A comparison of maximum atomic spin moment and gap between filled and empty levels among point defects in crystals that contain indium

This screening covered 15 point defects in crystals that contain indium. Their maximum atomic spin moment and gap between filled and empty levels were computed with HSE06@PBE in GPAW and are collected in the table. All calculations start from structures previously relaxed with PBE.

| crystal | crystal structure | defect | max. spin moment of an atom (μB) | gap between filled and empty levels (eV) |
|---|---|---|---|---|
| In2Ge2O7 | C2/m | 14.3% N | 0.295 | 2.195 |
| AlGaIn2O6 | P-6m2 | N-doped, cell of 30 atoms | 0.292 | 2.676 |
| InHO2 | Pmn2_1 | P-doped, cell of 32 atoms | 0.290 | 1.649 |
| Al2GaInO6 | R3 | 16.7% N | 0.272 | 1.989 |
| YInO3 | R32 | N-doped, cell of 30 atoms | 0.270 | 1.995 |
| Al3InO6 | R3 | 16.7% N | 0.270 | 1.765 |
| AlInO3 | R32 | 16.7% N | 0.260 | 1.680 |
| InTlP2S7 | C2 | 25% Ge | 0.253 | 1.430 |
| AlGaInN3 | Pmm2 | In vacancy (site 2 of 2), cell of 23 atoms | 0.250 | 0.789 |
| Al2GaInN4 | Pm | N interstitial, cell of 33 atoms | 0.237 | 1.745 |
| GaInN2 | Pmc2_1 | Ga vacancy, cell of 31 atoms | 0.237 | 0.618 |
| InAlN2 | P3m1 | N interstitial, cell of 37 atoms | 0.221 | 1.217 |
| InPS4 | I-4 | In vacancy, cell of 29 atoms | 0.203 | 0.864 |
| Ga5InN6 | Cm | C-doped, cell of 36 atoms | 0.164 | 0.697 |
| GaInSeS | – | Mg-doped, sheet, cell of 36 atoms | 0.149 | 1.034 |

On the whole, the larger the gap between filled and empty levels, the larger the maximum atomic spin moment. Mg-doped GaInSeS goes against the trend when set beside the Ga vacancy in GaInN2. Its gap between filled and empty levels is larger, 1.034 eV against 0.618 eV, while its maximum atomic spin moment is smaller, 0.149 μB against 0.237 μB. In2Ge2O7 with 14.3% N has the largest maximum atomic spin moment in the set, at 0.295 μB, while the smallest maximum atomic spin moment belongs to Mg-doped GaInSeS, at 0.149 μB.